# Point defects in crystals that contain phosphorus: maximum shift of a host atom and outward shift of the neighbours

This brief collects calculated values of maximum shift of a host atom and outward shift of the neighbours for 14 point defects in crystals that contain phosphorus. All calculations were done with PBE in VASP.

```
crystal       crystal structure                                                                                               defect  max. shift of a host atom (Å)  mean outward shift of neighbours (Å)
GaAlP2                       Cm                                                    Al-on-Ga antisite (site 2 of 2), cell of 32 atoms                          0.009                                −0.006
Al3SbAsP                   P3m1                                                                   As-on-P antisite, cell of 24 atoms                          0.068                                 0.060
AlGaInP3                   P3m1                                                           Ga vacancy (site 1 of 2), cell of 35 atoms                          0.088                                −0.036
In4P3N                    P-43m                                                                          N vacancy, cell of 31 atoms                          0.153                                 0.153
GaBP2                       R3m  Ga-on-P antisite (next to 3 B and 1 Ga), +1.6% biaxial strain in the (0001) plane, cell of 28 atoms                          0.158                                 0.114
Al2Ga2Sb2AsP                 Pm                                                    Al-on-Sb antisite (site 2 of 2), cell of 32 atoms                          0.200                                −0.121
AlIn3P4                   P-43m                                                                   Al-on-P antisite, cell of 32 atoms                          0.211                                 0.092
In6Sb2AsP3                 P3m1                                                     Sb-on-P antisite (site 2 of 3), cell of 36 atoms                          0.244                                 0.200
Ga4As3P                   P-43m                                                                         As vacancy, cell of 31 atoms                          0.246                                −0.231
LaZnPO                     Pmmn                                 P vacancy, +0.5% biaxial strain in the (100) plane, cell of 31 atoms                          0.261                                −0.171
AlIn3AsP3                   R3m                                                                          P vacancy, cell of 31 atoms                          0.473                                −0.151
Ga6Sb3As2P                   Pm                                                           Sb vacancy (site 2 of 3), cell of 23 atoms                          0.644                                −0.122
In4SbAsP2                   R3m                                                            P vacancy (site 2 of 2), cell of 31 atoms                          0.661                                −0.280
ZrP2H2O6                      –                                                                   P vacancy, sheet, cell of 32 atoms                          1.584                                −0.474
```

The maximum shift of a host atom ranges from 0.009 Å for the Al-on-Ga antisite in GaAlP2 to 1.584 Å for the P vacancy in ZrP2H2O6. Crystals with a larger outward shift of the neighbours tend to have a smaller maximum shift of a host atom. One exception is the Sb-on-P antisite in In6Sb2AsP3. Its outward shift of the neighbours of 0.200 Å is larger than the −0.006 Å of the Al-on-Ga antisite in GaAlP2, but its maximum shift of a host atom, 0.244 Å, is larger than that of the Al-on-Ga antisite in GaAlP2, 0.009 Å.